# Results for crystals that contain scandium: band gaps

For 7 crystals that contain scandium, the band gaps were calculated in ABINIT at the RPBE level and are listed in the table. Before these calculations, all structures had been relaxed with PBE. Mean atomic masses come directly from the formulas, not from the calculations.

| crystal | structure | mean atomic mass (u) | band gap (eV) |
|---|---|---|---|
| ScTaPb2O6 | Fm-3m | 73.6 | 2.75 |
| ScTaO4 | P-4m2 | 48.3 | 2.73 |
| ScGa5N6 | Cm | 39.8 | 2.08 |
| ScGaCu2O4 | P-3m1 | 38.2 | 0.94 |
| Sc3AlN4 | Pm-3m | 27.2 | 0.52 |
| ScVSi2S2 | P4mm | 36.0 | 0.00 |
| Sc3TiN4 | Pm-3m | 29.8 | 0.00 |

The 3 crystals that contain oxygen have a mean band gap of 2.14 eV, the others one of 0.65 eV. The band gap mostly follows the mean atomic mass. A crystal whose mean atomic mass is higher usually also has a larger band gap. The tendency does not hold for ScVSi2S2 and Sc3AlN4. With a mean atomic mass of 36.0 u against 27.2 u, ScVSi2S2 still has a band gap of 0.00 eV, which is smaller than the 0.52 eV of Sc3AlN4.